Crystals that contain bismuth: calculated formation energy and maximum zone-centre phonon frequency without LO shift

Calculated values of formation energy and maximum zone-centre phonon frequency without LO shift are reported here for 6 crystals that contain bismuth. They were obtained with GPAW 26.7.0 at the PBE+D3(BJ) level.

| crystal | formation energy (eV/atom) | max. phonon at Γ, no LO shift (cm⁻¹) |
|---|---|---|
| LiBiI4 (C2/m) | -1.026 | 223.41 |
| ZnHgBiI (P3m1) | -0.112 | 180.36 |
| SnPbBiP (R3m) | 0.166 | 343.85 |
| VBiC2 (P6_3mc) | 0.933 | 718.38 |
| Mg2BiBr (R3m) | -0.481 | 269.63 |
| Be2BiBr (P3m1) | 0.237 | 486.75 |

The formation energy ranges from -1.026 eV/atom for LiBiI4 to 0.933 eV/atom for VBiC2. On the whole, the maximum zone-centre phonon frequency without LO shift tends to be higher where the formation energy is higher. ZnHgBiI and LiBiI4 provide a counterexample. The formation energy of ZnHgBiI is higher (-0.112 eV/atom against -1.026 eV/atom), but the maximum zone-centre phonon frequency without LO shift of ZnHgBiI is lower (180.36 cm⁻¹ against 223.41 cm⁻¹).